For 7 films with (100) faces, the minimum direct gap and ionisation energy were calculated with r2SCAN, using VASP 6.6.1, and the results are collected in the table. Lattice and atomic positions were taken from an earlier relaxation carried out with PBE.

| crystal | crystal structure | film | minimum direct gap (eV) | ionisation energy (eV) |
|---|---|---|---|---|
| Al2O3(100) | C2/m | 11.6 Å | 5.14 | 7.29 |
| HfO2(100) | Pca2_1 | 7.9 Å | 4.52 | 7.41 |
| LaVO4(100) | I4_1/amd | 7.5 Å | 3.68 | 7.31 |
| ZrO2(100) | P4_2/nmc | 9.1 Å | 3.51 | 5.30 |
| Cd3TeSeS(100) | Imm2 | 8.9 Å | 1.52 | 5.69 |
| SiSn(100) | Pmm2 | 14.9 Å, H-capped | 0.94 | 4.59 |
| Pd2TeSe3(100) | P2_1 | 12.1 Å | 0.75 | 4.98 |

Crystals with a larger minimum direct gap tend to have a higher ionisation energy as well. The tendency does not hold for Al2O3(100) compared with HfO2(100). With 5.14 eV its minimum direct gap is larger than the 4.52 eV of HfO2(100), while its ionisation energy of 7.29 eV is lower than 7.41 eV. Of all crystals in the table, Al2O3(100) has the largest minimum direct gap, at 5.14 eV, and Pd2TeSe3(100) the smallest, at 0.75 eV. A mean minimum direct gap of 4.21 eV is found for the 4 crystals that contain oxygen, compared with 1.07 eV for all others.